Each row of the table is one of 9 sheets that contain chlorine, with its ionisation energy, layer spacing and electron affinity as obtained from LDA calculations in CP2K.

```
crystal       form  ionisation energy (eV)  layer spacing (Å)  electron affinity (eV)
MgCl2     3 layers                   8.459               5.53                   3.295
MgCdCl4   2 layers                   8.200               5.62                   4.205
Mg2ZnCl6  2 layers                   8.198               5.57                   3.387
CdCl2     2 layers                   8.114               5.61                   4.562
AlClO     2 layers                   7.892               7.62                   1.988
BiClO     2 layers                   7.738               7.24                   5.332
CdBiClO2  2 layers                   7.149               5.83                   4.196
ZrNCl     3 layers                   6.801               8.97                   5.053
Bi2PICl2  2 layers                   5.198              10.63                   4.274
```

The ionisation energy mostly runs against the layer spacing, so that a larger layer spacing tends to come with a lower ionisation energy. One exception is AlClO compared with CdBiClO2: its layer spacing is larger, 7.62 Å against 5.83 Å, but its ionisation energy of 7.892 eV is higher than the 7.149 eV of CdBiClO2.